## Density, band gap and volume per atom across crystals that contain tellurium

For 10 crystals that contain tellurium, we calculated the density, band gap and volume per atom with HSE06 in VASP, and the results are gathered in the table below.

| crystal | structure | density (g/cm³) | band gap (eV) | volume per atom (Å³) |
|---|---|---|---|---|
| SnTe | CsCl type | 7.1 | 0.0 | 28.95 |
| HfTe2 | CdI2 type | 7.8 | 0.0 | 30.82 |
| BaTe | CsCl type | 5.8 | 1.4 | 38.24 |
| BaTe | rock salt | 5.0 | 2.3 | 44.08 |
| SrTe | rock salt | 4.7 | 2.5 | 37.69 |
| BaTe | P6_3/mmc | 4.1 | 2.6 | 54.08 |
| Rb2Te | antifluorite | 3.2 | 2.7 | 52.13 |
| Na2Te | antifluorite | 3.0 | 2.8 | 32.13 |
| SrTe | P6_3/mmc | 3.9 | 2.9 | 46.35 |
| SrTe | zinc blende | 3.5 | 3.5 | 51.68 |

There is a general tendency for the band gap to be smaller in crystals whose density is higher. An exception appears with SrTe (P6_3/mmc) and Rb2Te. The band gap of SrTe (P6_3/mmc) is larger (2.9 eV, against 2.7 eV for Rb2Te), even though SrTe (P6_3/mmc) has the higher density (3.9 g/cm³, against 3.2 g/cm³). The density ranges from 3.0 g/cm³ for Na2Te up to 7.8 g/cm³ for HfTe2.